Below are 8 films with (11-20) faces. For each one the table gives the band gap, ionisation energy and electron affinity, as calculated with PBE+D3(BJ) in GPAW. Before these calculations, the crystal structures were relaxed with LDA.

```
crystal          crystal structure             film  band gap (eV)  ionisation energy (eV)  electron affinity (eV)
RbLiO(11-20)              P6_3/mmc            5.1 Å          1.153                    2.61                   1.456
SiGeSn2(11-20)                 R3m  4.2 Å, H-capped          1.847                    4.86                   3.010
SrAgAs(11-20)             P6_3/mmc            8.9 Å          0.284                    3.60                   3.321
GaAlP2(11-20)                 P3m1            7.6 Å          1.896                    5.61                   3.713
GaInBiAs(11-20)               P3m1            8.7 Å          0.783                    4.55                   3.772
GaInAsP(11-20)                 R3m            8.1 Å          1.208                    5.10                   3.893
ZnCdSe2(11-20)                 R3m            8.1 Å          1.690                    5.65                   3.960
AlInAsP(11-20)                 R3m            8.1 Å          1.296                    5.34                   4.048
```

On the whole, electron affinity and ionisation energy go together here: where the electron affinity is larger, the ionisation energy is usually higher too. Exceptions exist. Take GaInAsP(11-20): its electron affinity, 3.893 eV, is larger than that of GaAlP2(11-20), 3.713 eV. Yet its ionisation energy, 5.10 eV, is lower than that of GaAlP2(11-20), 5.61 eV.

The largest electron affinity in the table belongs to AlInAsP(11-20) (4.048 eV). The smallest electron affinity belongs to RbLiO(11-20) (1.456 eV). A mean electron affinity of 3.904 eV applies to the 3 crystals that contain indium, against 3.092 eV for all other entries.